### Table of minimum direct gaps for crystals of space group R3m

We calculated the minimum direct gaps of 14 crystals of space group R3m with HSEsol. The calculations were run in VASP, and the results are collected in the table below. All structures were first relaxed with r2SCAN. Only then were the listed properties calculated, with a different method. The mean atomic mass is not a result of the calculations. It follows directly from the chemical formula.

```
crystal      mean atomic mass (u)  minimum direct gap (eV)
ScGe3H3O6                    27.8                    3.290
ScGe3H3S6                    35.2                    2.064
KNbO3                        36.0                    4.572
Zn3AlInO6                    39.4                    2.977
InGaZnO4                     44.8                    2.841
WSiSn2O8                     48.1                    3.409
AlGa2In2P5                   55.1                    1.568
CaAlSbS                      55.2                    2.151
Si7Sn3                       55.3                    0.684
Ga2AsP                       61.3                    1.807
Ga5SbAs2P2                   68.2                    0.488
Al4GaSb5                     78.6                    1.318
Ge4PbTe2Se3                  99.0                    0.929
GeSnTeSe                     99.5                    0.672
```

As a rule, crystals with a larger minimum direct gap have a lower mean atomic mass, though the tendency is not strict. Compare WSiSn2O8 with ScGe3H3S6: the minimum direct gap of WSiSn2O8 is larger (3.409 eV against 2.064 eV), while its mean atomic mass is higher (48.1 u against 35.2 u). This runs against the tendency. The same departure from the tendency also appears for KNbO3 and ScGe3H3O6: the minimum direct gap of KNbO3 is larger (4.572 eV versus 3.290 eV), but its mean atomic mass is higher, at 36.0 u compared with 27.8 u. Among these crystals the minimum direct gap is largest for KNbO3 and smallest for Ga5SbAs2P2, with values of 4.572 eV and 0.488 eV. The minimum direct gap hardly differs between Si7Sn3 and GeSnTeSe, at 0.684 eV and 0.672 eV. Their mean atomic masses, 55.3 u and 99.5 u, differ clearly. A mean minimum direct gap of 3.418 eV is found for the 5 crystals that contain oxygen, against 1.298 eV for all other crystals in the table. It should be kept in mind that not every crystal listed here is known to be makeable. Some have so far been studied only in calculations.